For 8 crystals of three elements, I give the volume per atom, density and Young's modulus below. These are calculated values, obtained with RPBE as implemented in the unnamed code.

| crystal | structure | volume per atom (Å³) | density (g/cm³) | Young's modulus (GPa) |
|---|---|---|---|---|
| Mg3GaN | Pm-3m | 16.40 | 3.17 | 118.00 |
| CdHg2Se3 | P3m1 | 31.72 | 6.55 | 36.87 |
| Al2NiRu | P4/mmm | 13.17 | 6.74 | 244.16 |
| Mg3GaP | Pm-3m | 24.03 | 2.40 | 47.60 |
| CdHg2S3 | P3m1 | 27.74 | 6.08 | 43.04 |
| ZrTiH2 | Pmmm | 11.82 | 4.96 | 82.16 |
| CdHg2Te3 | P3m1 | 38.37 | 6.47 | 32.30 |
| Mg3GaC | Pm-3m | 17.71 | 2.90 | 95.50 |

I find the highest Young's modulus for Al2NiRu (244.16 GPa) and the lowest for CdHg2Te3 (32.30 GPa). On the whole, a higher Young's modulus mostly comes with a smaller volume per atom here.

Compare Mg3GaN with ZrTiH2: Mg3GaN has the higher Young's modulus (118.00 GPa versus 82.16 GPa), but a volume per atom (16.40 Å³) that is larger than that of ZrTiH2 (11.82 Å³). I see a steady fall of the Young's modulus in the series CdHg2S3 43.04 GPa, CdHg2Se3 36.87 GPa, CdHg2Te3 32.30 GPa, where one element moves down its group.

RPBE tends to overestimate volumes slightly. The densities here are correspondingly slightly too low.